With PBE in CP2K 2026.2, we calculate the bulk modulus, Debye temperature and density of states near the Fermi level of 14 crystals of three elements and list them below. The column of mean atomic mass needs no calculation. We read it off the formula.

| crystal | mean atomic mass (u) | bulk modulus (GPa) | elastic Debye temperature (K) | DOS within 0.2 eV of the Fermi level (states/eV per atom) |
|---|---|---|---|---|
| AgWO3 (cubic perovskite) | 68 | 221.85 | 383.5 | 0.2 |
| CaTaO3 (cubic perovskite) | 54 | 188.14 | 431.4 | 0.2 |
| BaTaO3 (cubic perovskite) | 73 | 177.59 | 457.9 | 0.2 |
| LiAlAg2 (Heusler) | 62 | 73.95 | 301.8 | 0.3 |
| GaAuTe2 (R3m) | 130 | 43.94 | 139.9 | 0.3 |
| Ta3WC4 (Pm-3m) | 97 | 338.17 | 583.3 | 0.3 |
| SrLi2Si2 (I4/mmm) | 32 | 36.82 | 419.4 | 0.4 |
| LiIn2Rh (Heusler) | 85 | 87.24 | 263.1 | 0.4 |
| Ta2SiC (P4/mmm) | 100 | 213.80 | 437.1 | 0.5 |
| La3PbC (Pm-3m) | 127 | 60.37 | 248.7 | 0.5 |
| PdPtSe2 (P-3m1) | 115 | 113.76 | 126.1 | 0.5 |
| SrGa2Pd2 (I4/mmm) | 88 | 64.72 | 179.6 | 0.6 |
| TiNbRu2 (P4/mmm) | 86 | 225.18 | 403.0 | 0.8 |
| Cs2WCl6 (Fm-3m) | 74 | 8.55 | 111.9 | 1.5 |

Of all entries, Ta3WC4 shows the highest Debye temperature (583.3 K), while Cs2WCl6 shows the lowest Debye temperature (111.9 K). Where the bulk modulus is higher, the Debye temperature tends to be higher too. Compare PdPtSe2 and SrLi2Si2. The bulk modulus of PdPtSe2 is higher, 113.76 GPa against 36.82 GPa, but its Debye temperature is lower: 126.1 K against 419.4 K. Splitting the table, we find a mean Debye temperature of 477.4 K among the 4 crystals that contain tantalum and 257.7 K among the remaining ones.